We calculated the band gaps of 10 crystals of space group P3m1. The method was G0W0@PBE, and the program was VASP. The atomic positions and cell shapes were taken from a prior r2SCAN relaxation. The column for mean atomic mass needs no calculation. The formula of each crystal determines it.

```
crystal      band gap (eV)  mean atomic mass (u)
Si5Sn                 0.51                  43.2
SnC                   1.28                  65.4
Li4Se3S               1.32                  37.1
GaInP2                1.41                  61.6
Ca3SiSe               1.64                  45.5
Ga2InBN4              1.72                  40.1
GeC                   2.55                  42.3
SiC                   2.61                  20.0
AlB5N6                4.97                  13.8
CaCdH2Cl2O2           5.26                  32.2
```

Of all crystals listed, CaCdH2Cl2O2 has the largest band gap (5.26 eV). Si5Sn has the smallest band gap (0.51 eV). The mean atomic mass generally decreases with increasing band gap. This holds for most, though not necessarily all, of the crystals. The trend does not hold for GaInP2 and Si5Sn. GaInP2 has a larger band gap than Si5Sn (1.41 eV and 0.51 eV). Its mean atomic mass of 61.6 u is still higher than the 43.2 u of Si5Sn. Another exception is found for Ca3SiSe and Li4Se3S. The band gap of Ca3SiSe is larger, at 1.64 eV compared with 1.32 eV for Li4Se3S. Yet the mean atomic mass of Ca3SiSe is higher, at 45.5 u compared with 37.1 u. The band gap drops steadily along SiC 2.61 eV, GeC 2.55 eV, SnC 1.28 eV. Only one element changes, moving down a single group.